# Table of Fermi velocity and density of states near the Fermi level for crystals of space group Pmmm

The table lists Fermi velocity and density of states near the Fermi level for 13 crystals of space group Pmmm, calculated with LAK in VASP 6.6.1. Before these calculations, the structures were relaxed with PBE. Unlike the other columns, the mean atomic mass comes from the formula and was not calculated.

| crystal | mean Fermi velocity (×10⁵ m/s) | DOS within 0.2 eV of the Fermi level (states/eV per atom) | mean atomic mass (u) |
|---|---|---|---|
| CuPt3 | 2.85 | 1.264 | 162.2 |
| CoNi2Pt | 3.59 | 0.755 | 92.8 |
| TiAlCoCu | 3.35 | 0.700 | 49.3 |
| TaNbRu2 | 4.41 | 0.984 | 119.0 |
| ZrTiSi2 | 4.91 | 0.454 | 48.8 |
| TiAlCoNi | 3.11 | 0.795 | 48.1 |
| NbW2Mo | 7.92 | 0.377 | 139.1 |
| CoAgW2 | 4.17 | 0.628 | 133.6 |
| CaCuTeO | 4.74 | 0.341 | 61.8 |
| FeNi2Pt | 3.75 | 0.661 | 92.1 |
| TiAlCoIr | 4.80 | 0.353 | 81.5 |
| TiAlCoPt | 4.33 | 0.415 | 82.2 |
| TaRu2W | 4.35 | 1.019 | 141.7 |

There is a tendency for the Fermi velocity to be lower in crystals whose density of states near the Fermi level is higher. Compare TaNbRu2 with FeNi2Pt. With 0.984 states/eV per atom, TaNbRu2 has a higher density of states near the Fermi level than FeNi2Pt (0.661 states/eV per atom), and still its Fermi velocity of 4.41 ×10⁵ m/s is higher than that of FeNi2Pt, which is 3.75 ×10⁵ m/s.